## Net spin moment per atom and band gap of crystals that contain selenium

The table lists the net spin moment per atom and band gap of 7 crystals that contain selenium, calculated with HSEsol in VASP 6.6.1. Before these calculations, all structures had been relaxed with r2SCAN. The mean atomic mass needs no calculation beyond the formula.

```
crystal              net moment per atom (μB)  band gap (eV)  mean atomic mass (u)
Mn4Hg2SeS5 (P3m1)                        1.67          1.009                    72
NaCrSe2 (R-3m)                           0.75          1.280                    58
Fe2Se3O9 (P6_3/m)                        0.71          2.866                    35
Fe2TeSe6 (P4_2/mnm)                      0.64          0.000                    79
V3MoSe8 (C2/m)                           0.43          0.000                    73
CoCu2PbSe4 (I-42m)                       0.34          0.000                    89
Mn2TeSe (P4/mmm)                         0.00          1.305                    79
```

The net spin moment per atom mostly falls as the mean atomic mass rises: a higher mean atomic mass tends to mean a smaller net spin moment per atom. Mn4Hg2SeS5 and Fe2Se3O9 run against this: Mn4Hg2SeS5 has the higher mean atomic mass (72 u against 35 u), yet its net spin moment per atom is larger (1.67 μB against 0.71 μB). At 1.67 μB, the net spin moment per atom of Mn4Hg2SeS5 is the largest in the table. At 0.00 μB, that of Mn2TeSe is the smallest.